# Minimum direct gap and ionisation energy of films that contain nitrogen

The minimum direct gap and ionisation energy given here for 8 films that contain nitrogen are results of PBE0@PBE calculations carried out with GPAW 26.7.0. The calculations were based on structures previously relaxed with PBEsol.

```
crystal            crystal structure                     film  minimum direct gap (eV)  ionisation energy (eV)
Al2GaN3(110)                       –   9 Å, Ga at the surface                    2.195                     5.8
Si2Ge2AsN3O2(100)                  –  10 Å, As at the surface                    3.058                     6.2
AlGa2N3(010)                    Immm                    6.2 Å                    2.834                     5.6
Al4N3F3(100)                      C2                    4.1 Å                    2.552                     5.7
Ba3GaN3(0001)                 P6_3/m                    5.7 Å                    2.444                     3.8
SiGeN2O(100)                    P2_1                   14.4 Å                    5.297                     8.2
BN(10-10)                          –    9 Å, B at the surface                    6.994                     7.6
AlBN2(11-20)                       –   7 Å, Al at the surface                    4.404                     6.2
```

Among the crystals listed, the minimum direct gap is largest for BN(10-10) at 6.994 eV and smallest for Al2GaN3(110) at 2.195 eV. The minimum direct gap mostly increases along with the ionisation energy.

Al2GaN3(110) does not follow this tendency. Compared with AlGa2N3(010), it has the higher ionisation energy (5.8 eV against 5.6 eV), but the smaller minimum direct gap (2.195 eV against 2.834 eV). Averaged over the 3 crystals that contain gallium, the minimum direct gap is 2.491 eV. Over the other crystals it is 4.461 eV.